This page collects calculated effective hole mass and minimum optical phonon frequency for 17 crystals of space group P-43m. The calculations used PBEsol in VASP 6.6.1.

```
crystal      hole mass (mₑ)  min. optical phonon at Γ (cm⁻¹)
ZnCd3Se4               0.16                             42.7
Mg3HgSe4               0.35                             38.5
Li3TaS4                1.97                             86.9
LiPF4                  5.39                           -229.9
NbAu3Se4               0.40                             34.5
Sc3AlN4                1.93                            221.3
Ga4AsP3                0.18                             88.6
Si3Ge5                 0.13                             84.4
Au4BrN                 0.35                             21.1
Mg4GeBr4               0.30                            -71.0
Hf4CoIr3Sb4            0.35                             91.4
SrLi3GaTe4             0.84                             40.8
Zn4TeSe3               0.20                             65.2
Mg3CdSe4               0.41                             56.0
Mg4TeSe3               0.46                             64.6
Sn3As4                 0.35                             56.5
Sn3P4                  0.37                             69.8
```

Sorting by effective hole mass does not bring any clear order into the minimum optical phonon frequency. 3 crystals in the table contain lithium. Their mean minimum optical phonon frequency is -34.1 cm⁻¹, compared with 61.7 cm⁻¹ for the remaining ones. Of all entries, Sc3AlN4 has the highest minimum optical phonon frequency, 221.3 cm⁻¹. LiPF4 has the lowest one, -229.9 cm⁻¹.

Negative values in the phonon table stand for imaginary frequencies. An imaginary frequency means the structure is not stable in this form.